**Crystals of space group Pa-3: Young's modulus and elastic constant C11**

The table below lists Young's modulus and elastic constant C11 for 20 crystals of space group Pa-3. All values are calculated, using PET-OMAD-S in UPET 0.3.1.

```
crystal	Young's modulus (GPa)	C11 (GPa)
HgSe2	32.6	59.41
CdSe2	51.8	78.51
MgTe2	60.0	72.98
CuSe2	62.9	98.95
PtBi2	74.5	125.64
ZnSe2	79.2	93.03
PdSb2	91.5	149.35
GaAs	94.1	108.07
NiSe2	123.1	176.06
SiAs2	131.6	146.74
NiAs2	140.0	214.63
PdAs2	143.1	214.93
SiP2	176.8	205.12
FeTe2	189.1	228.04
OsTe2	203.2	261.46
NiP2	215.1	315.66
RuSe2	245.4	314.25
FeSe2	256.8	315.09
HfO2	281.4	418.15
OsS2	311.7	429.22
```

If you sort by Young's modulus, the elastic constant C11 mostly rises along with it. A higher Young's modulus tends to mean a higher elastic constant C11. The trend breaks for MgTe2 and CdSe2. Their Young's moduli are 60.0 GPa and 51.8 GPa, their elastic constants C11 72.98 GPa and 78.51 GPa. So MgTe2 has the higher Young's modulus but a lower elastic constant C11. In ZnSe2 93.03 GPa, CdSe2 78.51 GPa, HgSe2 59.41 GPa, one element is replaced by the next one down its group. Each step lowers the elastic constant C11.